For 17 crystals of space group R-3m, Fermi velocity and density of states near the Fermi level were computed. The method was PBE, and the program was GPAW 26.7.0. The table shows the results. The structures used here come from a relaxation with PBEsol. That step came first. The column for mean atomic mass is not a result of the calculations. It is taken from the formula.

```
crystal	mean Fermi velocity (×10⁵ m/s)	mean atomic mass (u)	DOS within 0.2 eV of the Fermi level (states/eV per atom)
TaRu	4.2	141.0	1.178
ZnPbTe2	6.1	131.9	0.197
AgPt	8.5	151.5	0.397
HfTaSi2	4.8	103.9	0.531
TaMo	5.6	138.4	0.920
CoCu	3.6	61.2	0.920
AlNi	6.4	42.8	0.392
FeNi	3.5	57.3	0.901
FePd	4.0	81.1	0.813
NbW	4.9	138.4	1.125
CoNiTe2	4.4	93.2	0.879
In2SbCl	5.1	96.7	0.475
CuRu	4.0	82.3	1.122
CoRu	4.1	80.0	1.358
FePt	4.5	125.5	0.741
WMo	6.7	139.9	0.780
HgPbTe2	6.8	165.7	0.336
```

Where the density of states near the Fermi level is higher, the Fermi velocity is mostly lower. NbW and FePd break the trend. The density of states near the Fermi level is higher for NbW (1.125 states/eV per atom) than for FePd (0.813 states/eV per atom). The Fermi velocity is higher for NbW (4.9 ×10⁵ m/s) than for FePd (4.0 ×10⁵ m/s). TaRu and FeNi form a further exception. TaRu has the higher density of states near the Fermi level (1.178 states/eV per atom, with 0.901 states/eV per atom for FeNi). Its Fermi velocity is nevertheless higher (4.2 ×10⁵ m/s, with 3.5 ×10⁵ m/s for FeNi). The density of states near the Fermi level is highest for CoRu (1.358 states/eV per atom) and lowest for ZnPbTe2 (0.197 states/eV per atom).